### Results for crystals of two elements: formation energy, volume per atom and density of states near the Fermi level

I used Quantum ESPRESSO with PBE to calculate the formation energy, volume per atom and density of states near the Fermi level for 7 crystals of two elements. The table gives the values I obtained. Unlike the other columns, the mean atomic mass comes from the formula and not from the calculations.

```
crystal  structure  formation energy (eV/atom)  mean atomic mass (u)  volume per atom (Å³)  DOS within 0.2 eV of the Fermi level (states/eV per atom)
In4Pd         Ccce                       -0.20                   113                  24.6                                                      0.508
NiBi2         C2/m                       -0.03                   159                  24.3                                                      0.482
Zr2Ag       I4/mmm                       -0.12                    97                  21.5                                                      0.624
TiW      CsCl type                        0.09                   116                  16.0                                                      1.683
WP2           C2/m                       -0.39                    82                  14.8                                                      0.297
PtRh          R-3m                        0.00                   149                  14.8                                                      1.783
ZrH2        I4/mmm                       -0.59                    31                   9.2                                                      0.213
```

Crystals with a higher formation energy mostly have a higher density of states near the Fermi level as well, though this is a tendency and not a strict rule. I noticed at least one case that does not fit. With -0.03 eV/atom, the formation energy of NiBi2 is higher than the -0.20 eV/atom of In4Pd, but the density of states near the Fermi level of NiBi2 is lower, at 0.482 states/eV per atom against 0.508 states/eV per atom. The density of states near the Fermi level ranges from 0.213 states/eV per atom for ZrH2 to 1.783 states/eV per atom for PtRh.